Listed below are change in volume per atom, maximum gap near the Fermi level and distance to the site's neighbours of 11 point defects in crystals that contain sulfur. Every value was calculated with PBEsol using VASP 6.6.1.

```
crystal	crystal structure	defect	change in volume (%)	max. gap near the Fermi level (eV)	mean distance to neighbours (Å)
CdHgSeS	R3m	Bi-doped, cell of 28 atoms	2.753	0.2	2.79
HfSnS4	P2_1	Sb-doped, cell of 24 atoms	11.201	0.2	2.54
ZnHgS2	P3m1	Cd-doped, cell of 36 atoms	1.444	0.4	2.54
CdHgS2	Cm	12.5% Bi	2.612	0.4	2.71
Cd2SeS	R3m	14.3% As, −3% biaxial strain in the (0001) plane	0.806	0.5	2.54
Zn2SeS	P6_3mc	25% P	0.070	0.5	2.35
Zn5TeSe2S2	I-4m2	10% Al	1.121	1.0	2.31
Na3AsS4	I-43m	Si-doped, cell of 32 atoms	-1.268	1.4	2.14
ZnGaPS	R3m	N-doped, cell of 28 atoms	-3.604	1.5	1.96
Li3NbS4	P-43m	6.25% As	0.788	1.9	2.68
Al2PbS4	Cccm	Cd-doped, cell of 28 atoms	0.307	2.5	2.52
```

- In most cases, the distance to the site's neighbours is larger where the change in volume per atom is larger.
- Compare Sb-doped HfSnS4 with CdHgS2 with 12.5% Bi: Sb-doped HfSnS4 has the larger change in volume per atom, 11.201 % against 2.612 %, and still its distance to the site's neighbours (2.54 Å) is smaller than that of CdHgS2 with 12.5% Bi (2.71 Å).
- Likewise, Cd-doped ZnHgS2 has a larger change in volume per atom than Li3NbS4 with 6.25% As (1.444 % vs. 0.788 %), and still the distance to the site's neighbours of Cd-doped ZnHgS2, 2.54 Å, is smaller than that of Li3NbS4 with 6.25% As, 2.68 Å.
- At the top of the range, Bi-doped CdHgSeS reaches a distance to the site's neighbours of 2.79 Å. At the bottom stands N-doped ZnGaPS with 1.96 Å.
- The 3 crystals that contain cadmium have a mean distance to the site's neighbours of 2.68 Å, the others one of 2.38 Å.